None of the values in this table are measured. The change in volume per atom and distance to the site's neighbours of these 12 point defects in crystals that contain lead come from PBEsol calculations carried out in the unnamed plane-wave code.

| crystal | crystal structure | defect | change in volume (%) | mean distance to neighbours (Å) |
|---|---|---|---|---|
| Pb2SeS | P4/mmm | 10% I | 1.65 | 3.2113 |
| SnPb4Se5 | R-3m | Sb-doped, cell of 40 atoms | 0.16 | 3.0679 |
| Rh3Pb2S2 | R-3m | Cd-doped, cell of 28 atoms | −0.87 | 2.8517 |
| PbTe | rock salt | Mo-doped, cell of 32 atoms | −1.70 | 2.8502 |
| PbSe | rock salt | 6.25% Hf | −1.04 | 2.7159 |
| Ge7Pb | P3m1 | In-doped, cell of 32 atoms | 1.19 | 2.5760 |
| GePb2C | R3m | 14.3% N | 0.46 | 2.3998 |
| ZrTiPb2O6 | P4mm | Bi-doped, cell of 40 atoms | −0.40 | 2.2821 |
| ZrTi2Pb3O9 | Pmm2 | F-doped, cell of 30 atoms | −1.84 | 2.2644 |
| SnPb3O6 | R-3 | 8.33% In | −1.00 | 2.1843 |
| MgPbO3 | R3c | Ga-doped, cell of 40 atoms | 0.25 | 2.0276 |
| Zr3Ti2Pb5O15 | Cm | Ga-doped, cell of 25 atoms | −0.56 | 1.9753 |

In this table there is no clear relation between distance to the site's neighbours and change in volume per atom. If we sort the table by distance to the site's neighbours, Pb2SeS with 10% I comes out on top with 3.2113 Å and Ga-doped Zr3Ti2Pb5O15 at the bottom with 1.9753 Å. Bi-doped ZrTiPb2O6 and F-doped ZrTi2Pb3O9 have nearly the same distance to the site's neighbours, 2.2821 Å and 2.2644 Å, but clearly different changes in volume per atom: −0.40 % and −1.84 %.